**Films with (0001) faces compared by electron affinity and minimum direct gap**

Each row is one of 11 films with (0001) faces, with its calculated electron affinity and minimum direct gap. The method was HSEsol, and the program was VASP. Before these calculations, each structure was relaxed with PBE.

```json
[
  {"crystal": "Ge4H(0001)", "crystal structure": "–", "film": "13 Å, H-capped, H at the surface", "electron affinity (eV)": 4.13, "minimum direct gap (eV)": 0.5},
  {"crystal": "Ge(0001)", "crystal structure": "P6_3/mmc", "film": "13.4 Å, H-capped", "electron affinity (eV)": 4.02, "minimum direct gap (eV)": 0.7},
  {"crystal": "Rh2S3(0001)", "crystal structure": "R-3c", "film": "10.6 Å", "electron affinity (eV)": 4.81, "minimum direct gap (eV)": 1.2},
  {"crystal": "Cu3AgO2(0001)", "crystal structure": "–", "film": "12 Å, O at the surface", "electron affinity (eV)": 4.30, "minimum direct gap (eV)": 2.1},
  {"crystal": "Cu6Ag2SO3(0001)", "crystal structure": "–", "film": "12 Å, S at the surface", "electron affinity (eV)": 4.12, "minimum direct gap (eV)": 2.2},
  {"crystal": "Sn3N4(0001)", "crystal structure": "P6_3/m", "film": "3.5 Å", "electron affinity (eV)": 4.77, "minimum direct gap (eV)": 2.3},
  {"crystal": "CaMgSn2O6(0001)", "crystal structure": "–", "film": "10 Å, Ca at the surface", "electron affinity (eV)": 0.98, "minimum direct gap (eV)": 3.9},
  {"crystal": "GeO2(0001)", "crystal structure": "P3_121", "film": "7.7 Å", "electron affinity (eV)": 5.42, "minimum direct gap (eV)": 4.2},
  {"crystal": "MgSnO3(0001)", "crystal structure": "–", "film": "10 Å, Mg at the surface", "electron affinity (eV)": 2.91, "minimum direct gap (eV)": 4.6},
  {"crystal": "SiO2(0001)", "crystal structure": "P3_221", "film": "9.2 Å", "electron affinity (eV)": 4.50, "minimum direct gap (eV)": 5.2},
  {"crystal": "Al2O3(0001)", "crystal structure": "R-3c", "film": "6.6 Å", "electron affinity (eV)": 1.70, "minimum direct gap (eV)": 6.6}
]
```

The largest minimum direct gap belongs to Al2O3(0001) (6.6 eV), and the smallest minimum direct gap to Ge4H(0001) (0.5 eV). No clear link between minimum direct gap and electron affinity appears here.